**Table of maximum atomic spin moment and distance to the site's neighbours for lead-doped crystals**

Below are 11 lead-doped crystals. For each, the table gives maximum atomic spin moment and distance to the site's neighbours as calculated with PBEsol in VASP 6.6.1.

| crystal | crystal structure | defect | max. spin moment of an atom (μB) | mean distance to neighbours (Å) |
|---|---|---|---|---|
| AlP | zinc blende | Pb-doped, cell of 32 atoms | 0.102 | 2.6547 |
| Al2GaInO6 | R3 | Pb-doped, cell of 40 atoms | 0.235 | 2.3122 |
| GaBN2 | P3m1 | Pb-doped, cell of 48 atoms | 0.268 | 2.1494 |
| NaBr | rock salt | Pb-doped, cell of 32 atoms | 0.241 | 3.1268 |
| GaAl3N4 | P-42m | Pb-doped, −3% biaxial strain in the (001) plane, cell of 32 atoms | 0.147 | 2.2187 |
| MnGa2S4 | I-4 | Pb-doped, cell of 35 atoms | 4.163 | 2.6620 |
| BiFeO3 | R3c | Pb-doped, cell of 30 atoms | 3.596 | 2.5333 |
| Al5BN6 | R3 | Pb-doped, cell of 48 atoms | 0.140 | 2.2615 |
| Al3GaB2N6 | Cm | Pb-doped, cell of 36 atoms | 0.195 | 2.1917 |
| NaCoCl3 | Cmcm | Pb-doped, cell of 30 atoms | 2.394 | 2.9436 |
| GaCo3SnS2 | R-3m | Pb-doped, cell of 28 atoms | 0.100 | 2.7270 |

For maximum atomic spin moment, the top value is 4.163 μB, for Pb-doped MnGa2S4. The bottom value is 0.100 μB, for Pb-doped GaCo3SnS2. In this table, maximum atomic spin moment and distance to the site's neighbours show no clear relation. The mean maximum atomic spin moment is 0.164 μB over the 5 crystals that contain aluminium. Over the others it is 1.794 μB.